Formation energy and band gap for a set of crystals that contain strontium

We calculated the formation energy and band gap for 8 crystals that contain strontium and collected the results in the table below. The method was LDA, and the program was GPAW.

| crystal | formation energy (eV/atom) | band gap (eV) |
|---|---|---|
| Sr2TaAlO6 (Fm-3m) | −3.48 | 3.659 |
| SrCaO2 (R-3m) | −3.17 | 3.239 |
| SrPtTeO6 (P312) | −1.80 | 2.398 |
| SrCaPb2O6 (Imm2) | −2.05 | 0.631 |
| SrHfMn2Ga10 (Pmmm) | −0.24 | 0.000 |
| Sr2NbSnO6 (P4/mmm) | −2.88 | 0.000 |
| SrRh2P2 (I4/mmm) | −0.99 | 0.000 |
| SrPd2Ge2 (I4/mmm) | −0.76 | 0.000 |

The mean band gap was 1.985 eV for the 5 crystals that contain oxygen and 0.000 eV for all the others. When we sorted the crystals by band gap, the formation energy mostly went the other way: where the band gap was larger, the formation energy was usually lower. The trend breaks for SrPtTeO6 and Sr2NbSnO6. Although the band gap of SrPtTeO6 is larger (2.398 eV, compared with 0.000 eV for Sr2NbSnO6), the formation energy of SrPtTeO6 is higher (−1.80 eV/atom, compared with −2.88 eV/atom). Whether all of these crystals can be made was not something these calculations revealed. Some of them are found only on paper.